The table lists the minimum direct gap, ionisation energy and electron affinity of 9 films that contain tin, calculated with PBEsol in GPAW. The structures used here are those obtained by relaxation with r2SCAN.

| crystal | crystal structure | film | minimum direct gap (eV) | ionisation energy (eV) | electron affinity (eV) |
|---|---|---|---|---|---|
| NaSnP(11-20) | P6_3mc | 9.8 Å | 0.276 | 3.8 | 3.6 |
| Si3Sn(010) | Fmm2 | 19.3 Å, H-capped | 0.447 | 4.3 | 3.9 |
| Sn3TeSe2(100) | Immm | 8.7 Å | 0.491 | 4.3 | 3.8 |
| Si5Sn(11-20) | P3m1 | 7.9 Å, H-capped | 1.165 | 4.6 | 3.4 |
| Si2Sn(100) | I-4m2 | 4.1 Å, H-capped | 1.386 | 4.7 | 3.3 |
| GeSnTeSe(11-20) | R3m | 6.3 Å | 0.972 | 4.8 | 4.1 |
| SnS2(001) | Fd-3m | 10.4 Å | 0.858 | 5.8 | 5.0 |
| HfSnO4(110) | I4_1md | 7.2 Å | 2.240 | 7.8 | 5.6 |
| SnSiO4(110) | C222_1 | 10.2 Å | 2.748 | 8.2 | 5.7 |

SnSiO4(110) shows the largest electron affinity of the set, 5.7 eV, and Si2Sn(100) the smallest, 3.3 eV. Where the ionisation energy is higher, the electron affinity is mostly larger too. An exception is Si2Sn(100). With a higher ionisation energy than Si3Sn(010) (4.7 eV and 4.3 eV), it has the smaller electron affinity (3.3 eV and 3.9 eV).